This table lists Debye temperature, lattice parameter a and Poisson's ratio for 9 crystals with the rock-salt structure. All values were calculated with PBE in VASP 6.6.1.

| crystal | elastic Debye temperature (K) | a (Å) | Poisson's ratio |
|---|---|---|---|
| ScSb | 288.11 | 5.89 | 0.2720 |
| CaS | 453.58 | 5.72 | 0.2188 |
| YP | 426.64 | 5.67 | 0.2201 |
| ScSe | 337.94 | 5.48 | 0.2959 |
| GaP | 327.64 | 5.16 | 0.3416 |
| TbN | 454.01 | 4.91 | 0.1904 |
| ZrC | 694.98 | 4.71 | 0.2069 |
| ZrN | 650.85 | 4.60 | 0.2541 |
| MgO | 905.48 | 4.25 | 0.1884 |

A higher Debye temperature tends to go with a lower Poisson's ratio. ZrN and CaS run against this tendency. The Debye temperature of ZrN is higher, at 650.85 K against 453.58 K. Yet its Poisson's ratio is higher, at 0.2541 against 0.2188. The Debye temperature ranges from 288.11 K for ScSb to 905.48 K for MgO.